### Computed values for films with (0001) faces: mean nearest-neighbour distance and surface energy

The table lists the mean nearest-neighbour distance and surface energy of 9 films with (0001) faces, calculated with r2SCAN in the unnamed code.

| crystal | crystal structure | film | mean nearest-neighbour distance (Å) | surface energy (J/m²) |
|---|---|---|---|---|
| SiO2(0001) | P3_221 | 12.7 Å | 1.591 | 2.6 |
| Si3As3N(0001) | P6_3/m | 7.7 Å | 2.031 | 0.5 |
| Na3Bi(0001) | P6_3/mmc | 8.4 Å | 3.280 | 0.4 |
| Ge3N4(0001) | P6_3/m | 4.6 Å | 1.780 | 2.4 |
| Ti2O3(0001) | R-3c | 4.6 Å | 1.874 | 1.3 |
| TiFeO3(0001) | R-3 | 9.2 Å | 1.908 | 0.7 |
| MgTiO3(0001) | R-3 | 9.4 Å | 1.851 | 2.1 |
| MgCuO3(0001) | R-3 | 13.7 Å | 1.905 | 0.9 |
| GeO2(0001) | P3_221 | 15.2 Å | 1.736 | 0.7 |

With 3.280 Å, the mean nearest-neighbour distance of Na3Bi(0001) is the largest in the table. The mean nearest-neighbour distance of SiO2(0001), 1.591 Å, is the smallest. On the whole, the mean nearest-neighbour distance and the surface energy move in opposite directions: where the mean nearest-neighbour distance is larger, the surface energy is mostly lower. Compare Ti2O3(0001) with GeO2(0001): the mean nearest-neighbour distance is larger for Ti2O3(0001) (1.874 Å) than for GeO2(0001) (1.736 Å), while the surface energy of Ti2O3(0001) (1.3 J/m²) is higher than that of GeO2(0001) (0.7 J/m²). This is an exception to the tendency.